# Calculated bulk modulus, elastic constant C13 and Debye temperature for a set of crystals of space group P3m1

This screening covered 10 crystals of space group P3m1. Their bulk modulus, elastic constant C13 and Debye temperature were computed with LDA in CP2K and are collected in the table.

```
crystal     bulk modulus (GPa)  C13 (GPa)  elastic Debye temperature (K)
MgGeN2                     144         65                          613.8
Al3P2N                     105         58                          584.7
Si3Sn                       78         31                          420.6
InBSbN                     103         39                          364.5
AlIn2P3                     76         43                          350.9
AlIn2As3                    64         36                          279.7
Al2InBiAs2                  54         35                          229.9
AlIn2Sb3                    50         28                          227.3
ScAlAs2                     66         55                          225.5
AlIn2Bi3                    42         25                          168.9
```

In this set, a higher elastic constant C13 generally comes with a higher bulk modulus, although the relation is not strict. AlIn2As3 goes against the trend when set beside Si3Sn. Its elastic constant C13 is higher, 36 GPa against 31 GPa, while its bulk modulus is lower, 64 GPa against 78 GPa. Down the group, the elastic constant C13 falls at each step: AlIn2P3 43 GPa, AlIn2As3 36 GPa, AlIn2Sb3 28 GPa, AlIn2Bi3 25 GPa. MgGeN2 has the highest elastic constant C13 in the set, at 65 GPa, while the lowest elastic constant C13 belongs to AlIn2Bi3, at 25 GPa.